**Table of effective hole mass and effective electron mass for crystals that contain indium**

What follows is a table of effective hole mass and effective electron mass for 10 crystals that contain indium, computed with GPAW at the r2SCAN+D3(BJ) level. The geometries come from an earlier relaxation with PBE+D3(BJ) and were kept as they were for the present calculations. Unlike the other columns, the mean atomic mass is not calculated in these runs. It is derived from the formula alone.

```
crystal    structure  hole mass (mₑ)  mean atomic mass (u)  electron mass (mₑ)
InPTe2S2          C2            0.64                    78                0.40
GaInS2         P-6m2            0.41                    62                0.19
Ga3InS4         P3m1            0.41                    57                0.54
In4TeSeS2       P3m1            0.34                    91                0.11
In2SeS        P6_3mc            0.27                    85                0.14
In2SeS         P-6m2            0.24                    85                0.14
GaInSe2        P-3m1            0.22                    86                0.12
GaInSe2       P6_3mc            0.22                    86                0.12
In4TeSe2S       P3m1            0.20                    97                0.10
GaIn3Se4          Pm            0.20                    91                0.11
```

In general, the mean atomic mass runs against the effective electron mass: where the effective electron mass is larger, the mean atomic mass is usually lower. One departure from this trend is InPTe2S2: its effective electron mass of 0.40 mₑ is larger than that of GaInS2 (0.19 mₑ), yet its mean atomic mass, 78 u, is higher than the 62 u of GaInS2. The effective electron mass ranges from 0.10 mₑ for In4TeSe2S up to 0.54 mₑ for Ga3InS4.